**Point defects in crystals that contain manganese: maximum shift of a host atom and outward shift of the neighbours**

Calculations with MACE-MPA-0 in MACE gave the maximum shift of a host atom and outward shift of the neighbours of the 8 point defects in crystals that contain manganese in this table.

```
crystal   crystal structure                                                 defect  max. shift of a host atom (Å)  mean outward shift of neighbours (Å)
MnHO2                P2_1/c              O vacancy (4-fold site), cell of 31 atoms                           0.42                                 0.069
MnSiO4                 Cmmm    O vacancy (next to 1 Mn and 2 Si), cell of 35 atoms                           0.41                                 0.180
MnAl2O4              spinel                           Al vacancy, cell of 27 atoms                           0.30                                 0.242
MgMnTeO6               P312                            O vacancy, cell of 26 atoms                           0.26                                 0.166
Sr2MnO4              I4/mmm                           Sr vacancy, cell of 27 atoms                           0.20                                 0.132
HfMnBe24               C2/m            Be vacancy (site 3 of 10), cell of 25 atoms                           0.15                                 0.013
MnPt8                I4/mmm  Pt vacancy (next to 1 Mn and 11 Pt), cell of 26 atoms                           0.07                                -0.054
Ti3Mn8Al               P3m1             Mn vacancy (site 1 of 4), cell of 35 atoms                           0.04                                -0.028
```

Where the maximum shift of a host atom is larger, the outward shift of the neighbours tends to be larger as well. Compare the O vacancy in MnHO2 and the Al vacancy in MnAl2O4: the O vacancy in MnHO2 has the larger maximum shift of a host atom (0.42 Å, 0.30 Å), but the smaller outward shift of the neighbours (0.069 Å, 0.242 Å). The maximum shift of a host atom ranges from 0.04 Å for the Mn vacancy in Ti3Mn8Al to 0.42 Å for the O vacancy in MnHO2.